We have now completed r2SCAN calculations in the unnamed code for 7 crystals that contain tin, and the table below gives the resulting basal-plane product of resistivity and mean free path, Drude plasma energy, density of states near the Fermi level and phonon-limited resistivity at 300 K for each of them.

```json
[
  {"crystal": "Ag3Sn (I4/mmm)", "basal-plane product of resistivity and mean free path (×10⁻¹⁶ Ω m²)": 10.75, "Drude plasma energy (eV)": 7.05, "DOS within 0.2 eV of the Fermi level (states/eV per atom)": 0.28, "resistivity from phonons at 300 K (μΩ cm)": 10.1},
  {"crystal": "AuPdSn4 (P4/mmm)", "basal-plane product of resistivity and mean free path (×10⁻¹⁶ Ω m²)": 11.31, "Drude plasma energy (eV)": 6.88, "DOS within 0.2 eV of the Fermi level (states/eV per atom)": 0.35, "resistivity from phonons at 300 K (μΩ cm)": 16.6},
  {"crystal": "InCuSn (R-3m)", "basal-plane product of resistivity and mean free path (×10⁻¹⁶ Ω m²)": 11.19, "Drude plasma energy (eV)": 7.33, "DOS within 0.2 eV of the Fermi level (states/eV per atom)": 0.35, "resistivity from phonons at 300 K (μΩ cm)": 8.4},
  {"crystal": "AuRhSn2 (P-3m1)", "basal-plane product of resistivity and mean free path (×10⁻¹⁶ Ω m²)": 8.38, "Drude plasma energy (eV)": 6.89, "DOS within 0.2 eV of the Fermi level (states/eV per atom)": 0.42, "resistivity from phonons at 300 K (μΩ cm)": 12.2},
  {"crystal": "Ni3CuSn2 (P6/mmm)", "basal-plane product of resistivity and mean free path (×10⁻¹⁶ Ω m²)": 27.15, "Drude plasma energy (eV)": 4.63, "DOS within 0.2 eV of the Fermi level (states/eV per atom)": 0.48, "resistivity from phonons at 300 K (μΩ cm)": 7.4},
  {"crystal": "In2Ni3Sn (P6/mmm)", "basal-plane product of resistivity and mean free path (×10⁻¹⁶ Ω m²)": 17.37, "Drude plasma energy (eV)": 5.08, "DOS within 0.2 eV of the Fermi level (states/eV per atom)": 0.54, "resistivity from phonons at 300 K (μΩ cm)": 9.2},
  {"crystal": "Ni3AuSn2 (P6/mmm)", "basal-plane product of resistivity and mean free path (×10⁻¹⁶ Ω m²)": 21.35, "Drude plasma energy (eV)": 4.67, "DOS within 0.2 eV of the Fermi level (states/eV per atom)": 0.56, "resistivity from phonons at 300 K (μΩ cm)": 9.6}
]
```

On the whole, crystals with a higher Drude plasma energy tend to have a lower density of states near the Fermi level, although the trend is not without exceptions. The comparison between InCuSn and Ag3Sn runs the other way. Although the Drude plasma energy of InCuSn is higher, at 7.33 eV against 7.05 eV, its density of states near the Fermi level is higher, at 0.35 states/eV per atom against 0.28 states/eV per atom.